**Computed maximum atomic spin moments of crystals of space group P-62m**

For 9 crystals of space group P-62m, the table gives the maximum atomic spin moments. The values come from calculations with LDA, carried out in GPAW 26.7.0. A separate relaxation with PBEsol supplied the crystal structures. The column of mean atomic masses is taken from the formulas rather than computed.

| crystal | mean atomic mass (u) | max. spin moment of an atom (μB) |
|---|---|---|
| MnCoP | 48 | 2.3 |
| CoMoGe | 76 | 0.4 |
| CoWGe | 105 | 0.0 |
| CoRhAs | 79 | 1.0 |
| MnRuAs | 77 | 3.3 |
| MnRhGe | 77 | 3.3 |
| MnNiP | 48 | 2.1 |
| CrGaP | 51 | 0.0 |
| MnAuP | 94 | 3.0 |

In these data, the maximum atomic spin moment and the mean atomic mass appear unrelated. Of the crystals in the table, 5 contain manganese. Their maximum atomic spin moment averages 2.8 μB, against 0.3 μB for the others.